### The distance to the site's neighbours and maximum atomic spin moment of point defects in crystals that contain iron

We calculated the distance to the site's neighbours and maximum atomic spin moment of 13 point defects in crystals that contain iron using PBEsol as implemented in GPAW. The table below collects the values.

| crystal | crystal structure | defect | mean distance to neighbours (Å) | max. spin moment of an atom (μB) |
|---|---|---|---|---|
| Fe3Sn | P6_3/mmc | 25% Pb | 2.73 | 2.232 |
| FeNi4Pt | P3m1 | 25% Li | 2.59 | 2.512 |
| LiFeP | P4/nmm | Mo-doped, cell of 24 atoms | 2.36 | 0.436 |
| AlFe3 | Fm-3m | 25% Sn | 2.55 | 2.459 |
| Fe3CoNi2 | P3m1 | 25% Pt | 2.66 | 2.722 |
| NbFeCo3Cu3 | P-4m2 | 16.7% Zn | 2.60 | 2.717 |
| Al2FeIr | Heusler | 25% Zn | 2.54 | 0.863 |
| Fe | R-3m | 11.1% Co, +4.5% biaxial strain in the (111) plane | 2.47 | 2.415 |
| Li2FeP2S6 | P312 | 16.7% Te | 2.42 | 3.154 |
| BiFeO3 | R3c | Ni-doped, cell of 30 atoms | 2.02 | 3.602 |
| FeNiPdPt | Pmmm | 25% Ga | 2.67 | 3.079 |
| FeBr2 | – | 25% Cu, sheet | 2.59 | 3.457 |
| FeI2 | – | 25% Ga, sheet | 2.87 | 3.227 |

No clear link between the maximum atomic spin moment and the distance to the site's neighbours emerged from these values. The largest distance to the site's neighbours belonged to FeI2 with 25% Ga (2.87 Å), the smallest to Ni-doped BiFeO3 (2.02 Å).